The following table summarizes calculated maximum gap near the Fermi level and change in volume per atom for 15 point defects in crystals that contain tellurium. The calculations employed PBEsol as implemented in the unnamed plane-wave code.

```
crystal,crystal structure,defect,max. gap near the Fermi level (eV),change in volume (%)
ZnCdHgTe3,P1,"As-doped, cell of 36 atoms",0.3,-1.5
SrGa2Te4,Cccm,"Ba-doped, cell of 28 atoms",0.3,1.6
Bi2Sb4Te7Se2,P1,"Ge-doped, cell of 30 atoms",0.2,-2.9
Zn5Cd5Te8S2,Cm,"Mg-doped, cell of 40 atoms",0.3,0.9
Ga2TeSe2,I4_1md,"Sn-doped, cell of 40 atoms",0.6,0.8
In7Te10,R32,"Sb-doped, cell of 34 atoms",1.0,1.1
GaCuTe2,I-42d,"Zn-doped, cell of 40 atoms",0.3,1.6
Zn2TeSe,P2,"P-doped, cell of 24 atoms",0.4,-1.3
CdTe,wurtzite,5.56% Ge,0.4,-1.3
PbTe,rock salt,"Na-doped, cell of 32 atoms",0.6,-1.0
ZnBeTe2,I-42d,"B-doped, cell of 32 atoms",1.1,-2.1
Sr5TeSe4,I4/m,"Sb-doped, cell of 40 atoms",1.3,1.1
MgPbTeSe,R3m,"Al-doped, cell of 28 atoms",0.4,-2.1
ZnTe,zinc blende,3.7% Ga,0.8,1.0
LaBiTeO2,I4mm,"Ge-doped, cell of 25 atoms",1.1,1.3
```

The 3 crystals that contain gallium have a mean change in volume per atom of 1.3 %, compared with −0.6 % for the remaining entries. The maximum gap near the Fermi level and the change in volume per atom do not appear to be correlated in any systematic way for these crystals.